This table covers volume per atom, minimum direct gap and effective hole mass for 6 crystals of space group I-4m2 that contain oxygen. The numbers come from calculations. They were run in VASP with r2SCAN.

```
crystal     volume per atom (Å³)  minimum direct gap (eV)  hole mass (mₑ)
LiLaV2O7                    11.7                      0.8            1.34
LiLaTa2O7                   13.5                      3.0            1.50
Sc2AsPO8                    11.1                      5.0            3.02
LiLaNb2O7                   13.4                      2.3            1.52
NbAlO4                      11.4                      2.3            2.85
Sc3Ti2N3O4                  11.4                      0.8            0.42
```

Sc2AsPO8 has the largest effective hole mass in the table, at 3.02 mₑ. Sc3Ti2N3O4 has the smallest, at 0.42 mₑ. A larger effective hole mass mostly goes with a larger minimum direct gap. The link is not strict. An exception is NbAlO4 compared with LiLaTa2O7. Its effective hole mass is larger: 2.85 mₑ versus 1.50 mₑ. Its minimum direct gap is smaller: 2.3 eV versus 3.0 eV.